Surface energy and mean nearest-neighbour distance in a set of films with (001) faces

For 19 films with (001) faces the calculated surface energy and mean nearest-neighbour distance are given below. The calculations used SevenNet-0 and were run in SevenNet 0.13.0.

| crystal | crystal structure | film | surface energy (J/m²) | mean nearest-neighbour distance (Å) |
|---|---|---|---|---|
| Al2O3(001) | C2/m | 10.9 Å | 1.318 | 1.778 |
| TiSi2(001) | Cmcm | 5.3 Å | 1.519 | 2.471 |
| ScBi(001) | rock salt | 18.0 Å | 0.475 | 2.982 |
| RuGe(001) | P2_13 | 7.2 Å | 1.177 | 2.470 |
| CsSi(001) | Cmcm | 5.8 Å | 0.384 | 3.057 |
| Ta4N5(001) | I4/m | 8.6 Å | 1.264 | 2.066 |
| TaSb2(001) | C2/m | 21.4 Å | 1.329 | 2.861 |
| PtS2(001) | Pnnm | 5.5 Å | 0.246 | 2.223 |
| Al2Ge2O7(001) | C2/c | 4.6 Å | 1.296 | 1.706 |
| VB(001) | Cmcm | 5.9 Å | 3.412 | 1.993 |
| PdSe2(001) | Pa-3 | 12.5 Å | −0.015 | 2.503 |
| TiSe(001) | Pnma | 9.3 Å | 0.652 | 2.511 |
| HfO2(001) | I4_1/amd | 10.6 Å | 1.259 | 2.071 |
| BiPO4(001) | Cmcm | 7.2 Å | 0.293 | 1.679 |
| HfMoSi(001) | Pnma | 12.3 Å | 2.274 | 2.598 |
| NiB(001) | Cmcm | 8.9 Å | 1.884 | 1.896 |
| IrO2(001) | rutile | 4.7 Å | 1.808 | 1.898 |
| ZrTiO4(001) | C2/m | 14.5 Å | 0.782 | 1.958 |
| Nb(001) | bcc | 16.5 Å | 2.634 | 2.838 |

The surface energy is highest for VB(001), with 3.412 J/m², and lowest for PdSe2(001), with −0.015 J/m². In this table I see no clear relation between mean nearest-neighbour distance and surface energy. With mean nearest-neighbour distances of 2.471 Å and 2.503 Å, TiSi2(001) and PdSe2(001) are close in mean nearest-neighbour distance, yet the surface energy is 1.519 J/m² for TiSi2(001) and −0.015 J/m² for PdSe2(001).